# Calculated density, transverse speed of sound, Young's modulus and mean nearest-neighbour distance of crystals of space group P4/nmm

For 12 crystals of space group P4/nmm, the density, transverse speed of sound, Young's modulus and mean nearest-neighbour distance were calculated with PET-OMat-S using UPET. The results are given in the table below.

```
crystal,density (g/cm³),transverse speed of sound (km/s),Young's modulus (GPa),mean nearest-neighbour distance (Å)
AgPb,10.6,1.17,39.67,3.01
NaScInHg,6.8,1.76,54.97,3.08
LaAuSb2,9.1,1.78,74.34,3.06
LaPdSb2,7.8,1.78,65.72,3.00
LaZn2GaAs,6.7,1.82,59.63,2.68
ThInTe,8.7,1.84,76.70,3.16
PtW,19.9,2.07,230.10,2.74
NaZnAs,4.3,2.16,50.46,2.76
TiVCo4Sn2,8.6,3.07,208.49,2.61
ZrAl2Cu,5.2,3.15,131.25,2.73
NbSiAs,6.6,3.79,235.76,2.63
LiZrSiP,4.1,4.36,183.88,2.56
```

Of the crystals in the table, LiZrSiP had the highest transverse speed of sound (4.36 km/s) and AgPb the lowest transverse speed of sound (1.17 km/s). The mean nearest-neighbour distance tended to be smaller where the transverse speed of sound was higher, with some exceptions. The trend was broken by ThInTe and AgPb: although the transverse speed of sound was higher for ThInTe (1.84 km/s) than for AgPb (1.17 km/s), the mean nearest-neighbour distance of ThInTe was larger, at 3.16 Å against 3.01 Å. Another exception concerned NaZnAs and LaZn2GaAs. The transverse speed of sound of NaZnAs, 2.16 km/s, was higher than the 1.82 km/s of LaZn2GaAs, whereas its mean nearest-neighbour distance, 2.76 Å, was larger than the 2.68 Å found for LaZn2GaAs.